### Computed effective hole mass and minimum optical phonon frequency of crystals that contain oxygen

LDA calculations with VASP 6.6.1 were performed for 11 crystals that contain oxygen, and the resulting effective hole mass and minimum optical phonon frequency are given in the table.

| crystal | hole mass (mₑ) | min. optical phonon at Γ (cm⁻¹) |
|---|---|---|
| SnSiO4 (I-4m2) | 2.755 | 169 |
| LiGaO2 (P4/mmm) | 1.129 | 155 |
| SnSiO4 (I4_1md) | 1.332 | 148 |
| Mg4ZnO5 (Immm) | 2.093 | 146 |
| TiSiN2O (Cc) | 2.127 | 141 |
| MgO (P4_2/mnm) | 1.850 | 104 |
| SnPbBi2O6 (R3) | 1.314 | 83 |
| LiScO2 (P6_3/mmc) | 1.103 | -134 |
| Sr3ZrTi2O9 (Cmmm) | 1.274 | -179 |
| Ca2ZrPbO6 (P4/mmm) | 0.774 | -244 |
| SnSiO3 (Amm2) | 1.066 | -357 |

A higher minimum optical phonon frequency is generally accompanied by a larger effective hole mass, although the trend is not strict. An exception is provided by LiGaO2 and MgO: LiGaO2 has the higher minimum optical phonon frequency (155 cm⁻¹ against 104 cm⁻¹), yet its effective hole mass is smaller (1.129 mₑ against 1.850 mₑ). The trend is also broken by SnSiO4 (I4_1md) and TiSiN2O, since the minimum optical phonon frequency of SnSiO4 (I4_1md) (148 cm⁻¹) is higher than that of TiSiN2O (141 cm⁻¹), while the effective hole mass of SnSiO4 (I4_1md) (1.332 mₑ) is smaller than that of TiSiN2O (2.127 mₑ). With 2.755 mₑ, the effective hole mass of SnSiO4 (I-4m2) is the largest in the set. The smallest effective hole mass, 0.774 mₑ, is calculated for Ca2ZrPbO6.

In the table, imaginary phonon frequencies are reported as negative values. Their presence shows that the structure is not stable in the given form.